This report covers 15 films that contain germanium. Their surface energy and work function were obtained from LDA calculations carried out in GPAW and are given in the following table.

```
crystal           crystal structure    film  surface energy (J/m²)  work function (eV)
Si3GeSnC3(11-20)               P3m1   5.0 Å                    1.4               4.783
CaBe2Ge2(100)                P4/nmm   5.9 Å                    1.2               4.391
Pt2SiGe(100)                 Pmn2_1   7.2 Å                    1.6               5.059
MnCrGe2(110)                Heusler   6.2 Å                    1.3               4.757
TiPtGe(110)            half-Heusler   6.2 Å                    2.3               4.568
HfTiSi3Ge(100)                   C2   8.6 Å                    1.9               4.337
Pd2GeSn(100)                 Pmn2_1   5.3 Å                    1.3               4.621
TiTaGe2(010)                   Amm2   7.5 Å                    1.9               3.997
Ga2GeTe(11-20)                  R3m   6.2 Å                    0.6               4.934
WSiGe(010)                     Cmmm   4.0 Å                    2.2               4.661
Si4GeC(010)                    Imm2   7.3 Å                    1.4               4.945
Si4Ge3C(010)                     Cm   7.3 Å                    1.1               4.935
NiPtGe2(100)                 Pmn2_1   3.6 Å                    1.3               5.136
CaGe(001)                      Cmcm  15.7 Å                    0.9               3.494
HfGe2(001)                     Cmcm   3.7 Å                    1.6               4.534
```

No clear relation between surface energy and work function is apparent in this table. For the 3 entries that contain platinum, the mean work function amounts to 4.921 eV, as against 4.532 eV for the remainder.